A table of crystals of two elements with their formation energy and volume per atom

Below are the formation energy and volume per atom of 10 crystals of two elements. We calculated them with r2SCAN, using VASP 6.6.1. Unlike the other values, the mean atomic mass is simply worked out from the formula.

| crystal | structure | formation energy (eV/atom) | mean atomic mass (u) | volume per atom (Å³) |
|---|---|---|---|---|
| SiO2 | I4/mmm | −3.039 | 20 | 17.4 |
| TaBe12 | I4/mmm | −0.152 | 22 | 8.6 |
| Mn4Al3 | I4/mmm | 0.016 | 43 | 11.7 |
| HfO2 | P2_1/c | −3.929 | 70 | 11.4 |
| Ti3Mo4 | C2/m | −0.121 | 75 | 15.9 |
| RuGe | P2_13 | −0.271 | 87 | 14.3 |
| Nb3Ag4 | I4/mmm | 0.317 | 101 | 17.7 |
| MgAu | NiAs type | −0.482 | 111 | 20.6 |
| BaTe | rock salt | −2.121 | 132 | 44.5 |
| CdBi2 | I4_122 | 0.048 | 177 | 35.0 |

BaTe has the largest volume per atom in the table, at 44.5 Å³. TaBe12 has the smallest volume per atom, at 8.6 Å³. Compare the mean atomic mass with the volume per atom. In most cases the crystal whose mean atomic mass is higher also has the larger volume per atom. HfO2 is an exception. Its mean atomic mass is higher than that of SiO2 (70 u against 20 u). Yet its volume per atom is smaller: 11.4 Å³ against 17.4 Å³.